For 14 crystals that contain copper, the product of resistivity and mean free path, mean nearest-neighbour distance and bulk modulus given below were calculated with PBEsol in the unnamed code.

\begin{tabular}{lrrrr}
\hline
crystal & structure & resistivity × mean free path (×10⁻¹⁶ Ω m²) & mean nearest-neighbour distance (Å) & bulk modulus (GPa) \\
\hline
NiCu & P4/mmm & 6.54 & 2.4649 & 201.08 \\
Al5Cu & P2/m & 6.87 & 2.7016 & 91.88 \\
AlCuAu & half-Heusler & 7.20 & 2.5153 & 121.42 \\
Cu5Ag & P4/mmm & 7.42 & 2.5173 & 156.29 \\
CuAg & WC type & 7.80 & 2.6892 & 136.06 \\
AlCu2Mo & F-43m & 9.25 & 2.5817 & 162.24 \\
Ti2CuRu & P4mm & 9.76 & 2.5610 & 169.88 \\
CuAgIrRu & P4mm & 9.86 & 2.6212 & 214.82 \\
CoCu2Mo & P4mm & 9.90 & 2.4851 & 207.32 \\
HfTaCu2 & P-6m2 & 10.10 & 2.7669 & 143.94 \\
Sc3AlCu2 & P4/mmm & 13.58 & 2.7898 & 91.36 \\
SrCuAuGe2 & I-4m2 & 13.76 & 2.6917 & 82.00 \\
TaCu2 & P6/mmm & 14.42 & 2.4883 & 195.26 \\
TiAlNiCu & F-43m & 15.75 & 2.5495 & 165.45 \\
\hline
\end{tabular}

No crystal in the table exceeds TiAlNiCu in product of resistivity and mean free path, at 15.75 ×10⁻¹⁶ Ω m², and none falls below NiCu, at 6.54 ×10⁻¹⁶ Ω m². Across the table, the mean nearest-neighbour distance varies without evident dependence on the product of resistivity and mean free path.